**Table of ionisation energy, electron affinity and band gap for films with (100) faces that contain germanium**

Below are the ionisation energy, electron affinity and band gap of 9 films with (100) faces that contain germanium. They were calculated, not measured. The method was LDA, and the program was GPAW 26.7.0.

```
crystal       crystal structure                     film  ionisation energy (eV)  electron affinity (eV)  band gap (eV)
GeTe(100)                     –  12 Å, Ge at the surface                     4.4                   3.994          0.393
SiGe4(100)                 C2/m         17.1 Å, H-capped                     4.5                   3.855          0.688
Si2GeSn(100)               Pmma          6.0 Å, H-capped                     4.6                   3.948          0.656
Si3Ge(100)                 C2/m          6.3 Å, H-capped                     4.9                   3.670          1.266
SiGe2(100)               Pmn2_1          3.9 Å, H-capped                     5.1                   3.037          2.044
MgGeN2(100)              Pna2_1                   10.9 Å                     5.1                   3.670          1.432
Si2Ge3C(100)               Imm2                    3.6 Å                     5.2                   4.388          0.815
ZnGeN2(100)              Pna2_1                    8.1 Å                     5.8                   4.641          1.123
GeO2(100)                rutile                    6.6 Å                     8.8                   6.356          2.399
```

The band gap ranges from 0.393 eV for GeTe(100) to 2.399 eV for GeO2(100). Where the ionisation energy is higher, the band gap is mostly larger too. ZnGeN2(100) does not fit this pattern when set beside SiGe2(100). Its ionisation energy is higher, 5.8 eV against 5.1 eV. Its band gap is smaller, 1.123 eV against 2.044 eV. Compare SiGe2(100) with Si2Ge3C(100). Their ionisation energies nearly match, 5.1 eV against 5.2 eV. Their band gaps, 2.044 eV and 0.815 eV, are clearly apart.